### Calculated distance to the site's neighbours and change in volume per atom of point defects in crystals that contain sulfur

This table collects calculated distance to the site's neighbours and change in volume per atom for 18 point defects in crystals that contain sulfur, obtained with PBE in SIESTA.

```
crystal,crystal structure,defect,mean distance to neighbours (Å),change in volume (%)
SrS,rock salt,"O-doped, cell of 32 atoms",2.8447,-2.248
Pb2SeS,P4/nmm,12.5% P,2.9802,-0.802
Ni3Sn2S2,R-3m,12.5% P,2.2087,-0.592
KAg2SbS4,I-42m,"Mn-doped, cell of 32 atoms",2.3899,-0.450
MgPbSeS,R3m,"P-doped, cell of 28 atoms",2.7478,-0.429
Co2CuS4,spinel,6.25% P,2.2580,-0.106
PdPtS2,Pmmm,8.33% P,2.3066,-0.018
Cd5TeSe2S2,I-4m2,10% Ga,2.7044,0.103
Mg2Zn3CdS6,P3m1,5.56% P,2.3691,0.236
Cd5HgTe3S3,P3m1,11.1% Bi,2.8600,0.335
Cd3Se2S,R3,"As-doped, cell of 24 atoms",2.6339,0.992
CdS2,Pa-3,6.25% Cl,2.7440,1.130
Cu2ZnSnS4,I-4,"12.5% Mn, −0.8% biaxial strain in the (001) plane",2.3688,1.208
ZnCdSeS,P3m1,"Cl-doped, cell of 32 atoms",2.6966,1.717
ZnCd3Se2S2,Pm,"16.7% In, +1.2% biaxial strain in the (001) plane",2.6841,1.790
Cd3TeSeS,P3m1,16.7% I,3.0976,3.105
ZnCuS2,P-4m2,25% In,2.4929,3.572
ZnHg2SeS2,P3m1,25% Br,2.9557,5.171
```

Of all entries, ZnHg2SeS2 with 25% Br has the largest change in volume per atom (5.171 %) and O-doped SrS the smallest change in volume per atom (−2.248 %). In this set, the change in volume per atom does not follow the distance to the site's neighbours in any clear way.